# Net spin moment per atom and lattice parameter b for a set of crystals of space group C2/c that contain iridium

The table below gives the calculated net spin moment per atom and lattice parameter b of 9 crystals of space group C2/c that contain iridium, obtained with PBE+U in VASP. The mean atomic mass is not a calculated result but follows from the formula.

| crystal | net moment per atom (μB) | mean atomic mass (u) | b (Å) |
|---|---|---|---|
| Ba3CoIrO6 | 0.18 | 69.01 | 10.13 |
| Sr3V2IrO9 | 0.07 | 46.73 | 9.74 |
| Sr3Cr2IrO9 | 0.00 | 46.87 | 9.74 |
| Sr3CoIrO6 | 0.18 | 55.46 | 9.65 |
| Ca3CoIrO6 | 0.18 | 42.49 | 9.18 |
| CoIr2O6 | 0.33 | 59.93 | 9.11 |
| GdIr4As6 | 0.64 | 125.06 | 8.68 |
| GdPt3IrAs6 | 0.64 | 125.84 | 8.48 |
| La3Gd2Ir2 | 2.19 | 159.38 | 6.72 |

- The largest lattice parameter b belongs to Ba3CoIrO6 (10.13 Å), the smallest lattice parameter b to La3Gd2Ir2 (6.72 Å).
- The lattice parameter b generally runs against the net spin moment per atom: where one is larger, the other is usually smaller.
- One exception is Ba3CoIrO6, whose net spin moment per atom of 0.18 μB is larger than the 0.07 μB of Sr3V2IrO9, whilst its lattice parameter b, 10.13 Å, is larger than 9.74 Å.
- Splitting the table, the 6 crystals that contain oxygen give a mean lattice parameter b of 9.59 Å, the remainder 7.96 Å.